# Computed values of formation energies in crystals that contain zinc

The workflow computed formation energies for 15 crystals that contain zinc. It used PBEsol as the method and VASP as the program. The results are collected in the following table. The chemical formula alone gives the mean atomic mass. It is listed for reference, not as a calculated result.

| crystal | structure | mean atomic mass (u) | formation energy (eV/atom) |
|---|---|---|---|
| MgZn4O5 | R-3m | 37 | −1.67 |
| LiZn2O3 | C2/c | 31 | −1.39 |
| ZnCd2HgO4 | P3m1 | 69 | −0.89 |
| CaZnHgS3 | P3m1 | 67 | −0.88 |
| Zn6Cd2TeSeS6 | Pm | 64 | −0.65 |
| ZnGaAgSe3 | Cm | 80 | −0.48 |
| ZnCdCu4Sn2S8 | C2 | 58 | −0.46 |
| MgZn2Hg2Te3S2 | Pm | 100 | −0.40 |
| LaZn2Ni | Cmmm | 82 | −0.35 |
| ScZnCu | Cmcm | 58 | −0.31 |
| Rb2Zn3GeAs4 | C222 | 74 | −0.29 |
| Zn4Ag3Pd | R-3m | 86 | −0.15 |
| Zn3CdAg3Sn | Pmm2 | 94 | 0.03 |
| Zn2AlAg2As | P4mm | 75 | 0.08 |
| ZnCd2Ge | F-43m | 91 | 0.21 |

Sorting by formation energy gives a rough picture of the mean atomic mass. Crystals with a higher formation energy mostly also have a higher mean atomic mass. Zn2AlAg2As and MgZn2Hg2Te3S2 are an example of an exception. Although the formation energy of Zn2AlAg2As is higher, at 0.08 eV/atom against −0.40 eV/atom, its mean atomic mass is lower, at 75 u against 100 u.

Of all crystals in the table, ZnCd2Ge has the highest formation energy, with 0.21 eV/atom. MgZn4O5 has the lowest, with −1.67 eV/atom. The 3 crystals that contain oxygen have a mean formation energy of −1.32 eV/atom. The other crystals have a mean formation energy of −0.30 eV/atom.